### Formation energy, maximum atomic spin moment and volume per atom across a set of crystals of space group P6_3/m

Calculated with PBE+U in VASP, the formation energy, maximum atomic spin moment and volume per atom of 10 crystals of space group P6_3/m are collected in the table below.

| crystal | formation energy (eV/atom) | max. spin moment of an atom (μB) | volume per atom (Å³) |
|---|---|---|---|
| Eu3Fe2C6 | 0.021 | 6.7 | 13.87 |
| Fe2S3O9 | -1.636 | 4.3 | 14.41 |
| Cs2MnGe3O9 | -2.068 | 3.1 | 15.69 |
| Cr2S3O9 | -1.865 | 3.0 | 14.02 |
| Na2VGe3O9 | -2.158 | 1.0 | 13.68 |
| Cs2VGe3O9 | -2.218 | 1.0 | 16.08 |
| Rb2VSi3O9 | -2.918 | 1.0 | 14.11 |
| K2VGe3O9 | -2.226 | 1.0 | 14.77 |
| Rb2VGe3O9 | -2.223 | 1.0 | 15.34 |
| Ca4V2O9 | -3.018 | 0.0 | 13.23 |

The largest maximum atomic spin moment in the table belongs to Eu3Fe2C6 (6.7 μB), the smallest to Ca4V2O9 (0.0 μB). Crystals with a higher formation energy mostly have a larger maximum atomic spin moment as well. Compare Cr2S3O9 and Cs2MnGe3O9. Although the formation energy of Cr2S3O9 is higher (-1.865 eV/atom against -2.068 eV/atom), its maximum atomic spin moment (3.0 μB) is smaller than the 3.1 μB of Cs2MnGe3O9. The 6 crystals that contain vanadium have a mean maximum atomic spin moment of 0.8 μB, the others one of 4.3 μB.